### Calculated minimum direct gaps for crystals of two elements

The table lists minimum direct gaps for 14 crystals of two elements, calculated with PBE+D3 in GPAW 26.7.0. All geometries come from a prior relaxation with r2SCAN. Unlike the other columns, mean atomic mass follows directly from the formula.

| crystal | structure | mean atomic mass (u) | minimum direct gap (eV) |
|---|---|---|---|
| SiO2 | P6_222 | 20 | 6.15 |
| SiO2 | P3_221 | 20 | 6.33 |
| SiO2 | I-42d | 20 | 5.94 |
| SiO2 | rutile | 20 | 5.30 |
| SiO2 | P6_422 | 20 | 6.15 |
| SiC | wurtzite | 20 | 4.04 |
| SiC | zinc blende | 20 | 4.61 |
| AlN | zinc blende | 20 | 4.21 |
| Mg2Si | antifluorite | 26 | 1.80 |
| Na3Sb | P6_3/mmc | 48 | 0.46 |
| NaBr | rock salt | 51 | 4.17 |
| SnS2 | Fd-3m | 61 | 1.31 |
| AlSb | zinc blende | 74 | 1.47 |
| MgTe | rock salt | 76 | 2.20 |

Crystals with a higher mean atomic mass mostly have a smaller minimum direct gap. Counterexample: MgTe, mean atomic mass 76 u, minimum direct gap 2.20 eV, against Na3Sb, mean atomic mass 48 u, minimum direct gap 0.46 eV. The mean atomic mass is higher for MgTe, the minimum direct gap larger. NaBr and Mg2Si also go against the tendency. The mean atomic mass of NaBr is higher, 51 u compared with 26 u, while the minimum direct gap of NaBr is larger, 4.17 eV compared with 1.80 eV for Mg2Si. Mean minimum direct gap: 5.97 eV for the 5 entries that contain oxygen, 2.70 eV for the rest. The minimum direct gap is largest for SiO2 (P3_221) at 6.33 eV and smallest for Na3Sb at 0.46 eV.